Below, the table shows the maximum zone-centre phonon frequency without LO shift and Young's modulus of 9 crystals of space group Amm2, as we calculate them with MACE-MPA-0 in MACE 0.3.16.

```
crystal      max. phonon at Γ, no LO shift (cm⁻¹)  Young's modulus (GPa)
Ga2FeAg                                       230                  65.36
Zn3AlInPt3                                    319                  75.97
AlGa3Sb2P2                                    382                  83.26
NiPd5Si3                                      379                 110.02
Li8SiSnO8                                     830                 117.80
MgBe3O4                                       898                 177.33
V2Mo2Si5Ge3                                   387                 331.21
Ta5V3N8                                       672                 409.51
Ti3VCN3                                       637                 433.25
```

Most crystals follow one pattern here: the higher the Young's modulus, the higher the maximum zone-centre phonon frequency without LO shift. Compared with MgBe3O4, Ti3VCN3 goes against the trend. It has a higher Young's modulus, 433.25 GPa instead of 177.33 GPa, and still its maximum zone-centre phonon frequency without LO shift of 637 cm⁻¹ is lower than the 898 cm⁻¹ of MgBe3O4.